**Band gaps in a set of crystals of space group C2**

The following table covers 10 crystals of space group C2. Their band gaps are not measured values but results of LDA calculations that I carried out with SIESTA. The crystal structures were relaxed beforehand with a different method, PBEsol. The mean atomic mass is fixed by the formula of each crystal and is therefore not a calculated result.

| crystal | band gap (eV) | mean atomic mass (u) |
|---|---|---|
| HfTi | 0.00 | 113.2 |
| TaGaAs | 0.00 | 108.5 |
| TiWSi2Ge2 | 0.00 | 72.2 |
| HfTiSi2Ge2 | 0.00 | 71.3 |
| AlGaP2Se8 | 0.86 | 65.9 |
| TiNbSi2Ge2 | 0.00 | 57.0 |
| AlGaP2S8 | 1.70 | 34.6 |
| Si5Ge2C3 | 0.50 | 32.2 |
| Si3Ge3N8 | 2.98 | 29.6 |
| AlGaP2O8 | 4.93 | 23.9 |

A higher mean atomic mass usually goes with a smaller band gap in this table. Compared with TiNbSi2Ge2, AlGaP2Se8 has a higher mean atomic mass, 65.9 u against 57.0 u. Its band gap, however, is larger: 0.86 eV for AlGaP2Se8 and 0.00 eV for TiNbSi2Ge2. Band gaps calculated with LDA are usually smaller than measured ones.